Computed electron affinity, minimum direct gap and ionisation energy of films with (100) faces

This table collects electron affinity, minimum direct gap and ionisation energy for 9 films with (100) faces, each calculated with PBE in GPAW 26.7.0.

| crystal | crystal structure | film | electron affinity (eV) | minimum direct gap (eV) | ionisation energy (eV) |
|---|---|---|---|---|---|
| SiGe5(100) | I-4m2 | 8.1 Å, H-capped | 3.49 | 1.05 | 4.524 |
| Pb5SeS4(100) | C2/m | 6.2 Å | 3.97 | 0.79 | 4.684 |
| GaInAs2(100) | C2 | 21.1 Å | 4.47 | 0.39 | 4.865 |
| GaIn2As2P(100) | Imm2 | 8.4 Å | 3.83 | 1.08 | 4.905 |
| Ga4SbAsP2(100) | – | 8 Å, Sb at the surface | 3.59 | 1.76 | 5.049 |
| Sr3Cd3Ge3Te8Se4(100) | – | 13 Å, Se at the surface | 4.66 | 0.74 | 5.403 |
| In2TeS(100) | Pmn2_1 | 4.3 Å | 4.36 | 1.39 | 5.486 |
| SrBiBrO2(100) | Cmcm | 5.9 Å | 3.83 | 2.38 | 6.215 |
| NbVO5(100) | Pmn2_1 | 5.6 Å | 5.08 | 2.22 | 7.246 |

SrBiBrO2(100) and GaInAs2(100) mark the two ends of the range in minimum direct gap, with 2.38 eV and 0.39 eV. Crystals with a larger minimum direct gap mostly have a higher ionisation energy as well. Compare SiGe5(100) with GaInAs2(100). SiGe5(100) has the larger minimum direct gap, 1.05 eV against 0.39 eV, and still its ionisation energy of 4.524 eV is lower than the 4.865 eV of GaInAs2(100).